I calculated the mean nearest-neighbour distance and density of 9 crystals of space group P4/mmm with PET-OMat-S, using UPET 0.3.1, and put the results in the table below. I didn't compute the mean atomic mass. It is simply worked out from the formula.

| crystal | mean nearest-neighbour distance (Å) | mean atomic mass (u) | density (g/cm³) |
|---|---|---|---|
| RhRu | 2.6875 | 101.99 | 12.188 |
| TaRu3Si2 | 2.5604 | 90.05 | 10.916 |
| Ru4SiGe | 2.4398 | 84.17 | 9.068 |
| SnPbTe2 | 3.2485 | 145.28 | 7.037 |
| TlCu4S3 | 2.4585 | 69.34 | 6.491 |
| BaEuZr2O6 | 2.2718 | 56.77 | 6.360 |
| LiAg | 2.7552 | 57.41 | 5.920 |
| TiCdSeO2 | 2.2417 | 54.25 | 5.562 |
| MgSnTeSe | 2.9867 | 87.40 | 5.292 |

- I get the largest mean nearest-neighbour distance for SnPbTe2, 3.2485 Å, and the smallest mean nearest-neighbour distance for TiCdSeO2, 2.2417 Å.
- In general, the mean nearest-neighbour distance and the mean atomic mass go up together here. Where the mean nearest-neighbour distance is larger, the mean atomic mass tends to be higher too.
- One case that doesn't fit is LiAg compared with TaRu3Si2. The mean nearest-neighbour distance of LiAg is 2.7552 Å and that of TaRu3Si2 is 2.5604 Å, but the mean atomic mass of LiAg (57.41 u) is lower than the 90.05 u of TaRu3Si2.